The formation energy, minimum optical phonon frequency, mean nearest-neighbour distance and maximum zone-centre phonon frequency without LO shift of crystals that contain nitrogen compared

For this exercise we take 13 crystals that contain nitrogen and tabulate their formation energy, minimum optical phonon frequency, mean nearest-neighbour distance and maximum zone-centre phonon frequency without LO shift, values that were calculated with PBEsol using VASP.

| crystal | structure | formation energy (eV/atom) | min. optical phonon at Γ (cm⁻¹) | mean nearest-neighbour distance (Å) | max. phonon at Γ, no LO shift (cm⁻¹) |
|---|---|---|---|---|---|
| LiAuPbN2 | P-4m2 | 0.69 | −92 | 2.28 | 462.9 |
| TaMoCN | P4/mmm | −0.49 | −65 | 2.16 | 570.2 |
| MgGeSbN | P3m1 | −0.18 | 100 | 2.12 | 646.6 |
| ScGaIn2N4 | P-42m | −0.55 | 114 | 2.03 | 628.4 |
| Cu2CN2 | I4/mmm | 0.35 | 52 | 1.58 | 1973.3 |
| Ta2NbCN2 | P-6m2 | −1.03 | 123 | 2.22 | 690.7 |
| AlIn2Sb2N | I-4m2 | 0.16 | 31 | 2.45 | 352.9 |
| YGaN2 | P-6m2 | −0.83 | −283 | 2.17 | 617.7 |
| HfVN2 | P-6m2 | −1.46 | 156 | 2.12 | 674.1 |
| Sc5AlN6 | P31m | −1.82 | 205 | 2.05 | 662.5 |
| AlGaAsN | Pmm2 | −0.38 | 118 | 2.09 | 580.7 |
| V6PN2 | P-31m | −0.80 | 123 | 2.01 | 654.0 |
| Mg3Zn3W2N8 | Pm | −0.66 | 107 | 1.94 | 895.7 |

Of all the crystals in the table, LiAuPbN2 has the highest formation energy, 0.69 eV/atom, and Sc5AlN6 the lowest, −1.82 eV/atom. The formation energy and the minimum optical phonon frequency tend to move in opposite directions: where the formation energy is higher, the minimum optical phonon frequency is usually lower. One exception is MgGeSbN compared with YGaN2. Its formation energy of −0.18 eV/atom exceeds the −0.83 eV/atom of YGaN2, while its minimum optical phonon frequency of 100 cm⁻¹ is higher than the −283 cm⁻¹ of YGaN2.

Before reading the table further, recall the convention used for phonon frequencies. A negative value stands for an imaginary frequency, so any crystal showing one cannot be stable in the structure that was computed. Whether every crystal in the list can be made is not something these calculations reveal, and some of them exist only on paper.